Crystals that contain chlorine compared by net spin moment per atom and Fermi velocity

The following table gathers the net spin moment per atom and Fermi velocity of 7 crystals that contain chlorine. All values come from calculations with r2SCAN+rVV10, carried out in VASP. The crystal structures used here had been relaxed beforehand with rev-vdW-DF2.

```json
[
  {"crystal": "FeCl2", "structure": "fluorite", "net moment per atom (μB)": 1.33, "mean Fermi velocity (×10⁵ m/s)": 0.4},
  {"crystal": "FeCl2", "structure": "CdI2 type", "net moment per atom (μB)": 1.33, "mean Fermi velocity (×10⁵ m/s)": 1.7},
  {"crystal": "FeCl2", "structure": "P-3m1", "net moment per atom (μB)": 1.33, "mean Fermi velocity (×10⁵ m/s)": 1.7},
  {"crystal": "FeCl2", "structure": "R-3m", "net moment per atom (μB)": 1.33, "mean Fermi velocity (×10⁵ m/s)": 1.7},
  {"crystal": "Fe2PCl", "structure": "P4mm", "net moment per atom (μB)": 1.30, "mean Fermi velocity (×10⁵ m/s)": 3.2},
  {"crystal": "CrSbCl", "structure": "P3m1", "net moment per atom (μB)": 1.25, "mean Fermi velocity (×10⁵ m/s)": 3.3},
  {"crystal": "CrAsCl", "structure": "P3m1", "net moment per atom (μB)": 1.19, "mean Fermi velocity (×10⁵ m/s)": 2.4}
]
```

Of the crystals in the table, CrSbCl has the highest Fermi velocity, 3.3 ×10⁵ m/s, and FeCl2 (fluorite) the lowest, 0.4 ×10⁵ m/s. We can see a general tendency here: where the Fermi velocity is higher, the net spin moment per atom is mostly smaller. Fe2PCl is one case that doesn't fit. Its Fermi velocity of 3.2 ×10⁵ m/s is higher than the 2.4 ×10⁵ m/s of CrAsCl. Its net spin moment per atom of 1.30 μB is larger than the 1.19 μB of CrAsCl.